### Crystals of three elements: minimum direct gaps

The minimum direct gaps given here for 10 crystals of three elements came from PBE calculations run in Elk. Before these calculations, all structures were relaxed with PBEsol. Unlike the other columns, the mean atomic mass came directly from the formula of each crystal.

```
crystal                    minimum direct gap (eV)  mean atomic mass (u)
ZrHfO4 (P-4m2)                                4.38                  55.6
CaHfO3 (cubic perovskite)                     3.94                  53.3
InB3N4 (P-43m)                                3.45                  25.4
YNbO4 (P-4m2)                                 2.15                  41.0
Ca3PCl3 (Pm-3m)                               1.74                  36.8
Rb2Pt3S4 (Fmmm)                               1.49                  98.3
Ti2Si3C5 (P3m1)                               1.23                  24.0
ScAlN2 (P4/mmm)                               0.70                  25.0
Ge2SnSe3 (P3m1)                               0.26                  83.5
HgZnTe2 (P-4m2)                               0.15                 130.3
```

Across these crystals, the minimum direct gap and the mean atomic mass varied without any clear relation to each other. Of the crystals in the table, 3 contain oxygen. Their mean minimum direct gap was 3.49 eV, against 1.29 eV for the others. The minimum direct gap ranged from 0.15 eV for HgZnTe2 to 4.38 eV for ZrHfO4.